Each of the 9 point defects in crystals that contain phosphorus in the table was calculated with r2SCAN+rVV10 in the unnamed code, and the rows give the resulting change in volume per atom and distance to the site's neighbours.

| crystal | crystal structure | defect | change in volume (%) | mean distance to neighbours (Å) |
|---|---|---|---|---|
| ThNi2P2 | P4/nmm | 25% Ba | 2.46 | 3.1779 |
| AlGa5P3N3 | P3m1 | C-doped, cell of 36 atoms | -0.20 | 2.0444 |
| AlBPN | P-6m2 | Ti-doped, cell of 36 atoms | -3.24 | 1.8858 |
| Ga2In5As5P2 | R3m | Pb-doped, cell of 56 atoms | 0.92 | 2.6851 |
| CdSiP2 | I-42d | Ni-doped, cell of 40 atoms | -2.31 | 2.2592 |
| Al4CdP4Se | R3m | Sb-doped, cell of 40 atoms | 0.87 | 2.6867 |
| Sn2AsPCl2 | Pm | 12.5% S | 0.26 | 2.5435 |
| Ga5In2As2P5 | R3m | 16.7% Se | 0.65 | 2.5443 |
| ZnSnP2 | I-42d | W-doped, cell of 32 atoms | -1.13 | 2.3625 |

In most pairs of crystals, the one with the larger distance to the site's neighbours also has the larger change in volume per atom. Compare Ni-doped CdSiP2 with C-doped AlGa5P3N3: although Ni-doped CdSiP2 has the larger distance to the site's neighbours, 2.2592 Å as opposed to 2.0444 Å, its change in volume per atom (-2.31 %) is smaller than that of C-doped AlGa5P3N3 (-0.20 %). The largest distance to the site's neighbours in this set belongs to ThNi2P2 with 25% Ba (3.1779 Å) and the smallest to Ti-doped AlBPN (1.8858 Å).